### Computed outward shift of the neighbours and maximum shift of a host atom of selected point defects in crystals that contain ruthenium

Listed here are the outward shift of the neighbours and maximum shift of a host atom of 9 point defects in crystals that contain ruthenium, as obtained from PET-OMAD-S calculations run in UPET.

| crystal | crystal structure | defect | mean outward shift of neighbours (Å) | max. shift of a host atom (Å) |
|---|---|---|---|---|
| RuMo | WC type | Mo vacancy, cell of 35 atoms | −0.041 | 0.06 |
| Ru3Mo | P6_3/mmc | Mo vacancy, cell of 23 atoms | −0.031 | 0.06 |
| NiRuSiGe | P2_1 | Si-on-Ge antisite, cell of 32 atoms | −0.028 | 0.06 |
| AlRu | R-3m | Ru-on-Al antisite, +1% biaxial strain in the (111) plane, cell of 32 atoms | −0.006 | 0.02 |
| TiRu | CsCl type | Ti vacancy, cell of 31 atoms | 0.024 | 0.08 |
| Ru | fcc | Ru vacancy, cell of 26 atoms | 0.024 | 0.02 |
| RuSi | CsCl type | Si vacancy, cell of 31 atoms | 0.046 | 0.09 |
| LaRu2Si2 | I4/mmm | Si-on-Ru antisite, cell of 25 atoms | 0.099 | 0.11 |
| Ru2B3 | P6_3/mmc | Ru-on-B antisite (6-fold site), cell of 40 atoms | 0.182 | 0.18 |

If one sorts the crystals by maximum shift of a host atom, the outward shift of the neighbours mostly increases along with it: a larger maximum shift of a host atom tends to come with a larger outward shift of the neighbours. One exception is the Mo vacancy in RuMo. Its maximum shift of a host atom is larger than that of the Ru-on-Al antisite in AlRu (0.06 Å against 0.02 Å), and still its outward shift of the neighbours, at −0.041 Å, is smaller than that of the Ru-on-Al antisite in AlRu, at −0.006 Å. We also find the tendency broken for the Mo vacancy in Ru3Mo relative to the Ru vacancy in Ru. Even though the maximum shift of a host atom of the Mo vacancy in Ru3Mo is larger (0.06 Å, against 0.02 Å for the Ru vacancy in Ru), the computed outward shift of the neighbours of the Mo vacancy in Ru3Mo, −0.031 Å, is smaller than the 0.024 Å obtained for the Ru vacancy in Ru. No crystal in the table exceeds the outward shift of the neighbours of the Ru-on-B antisite in Ru2B3, which is 0.182 Å, and none falls below that of the Mo vacancy in RuMo, which is −0.041 Å.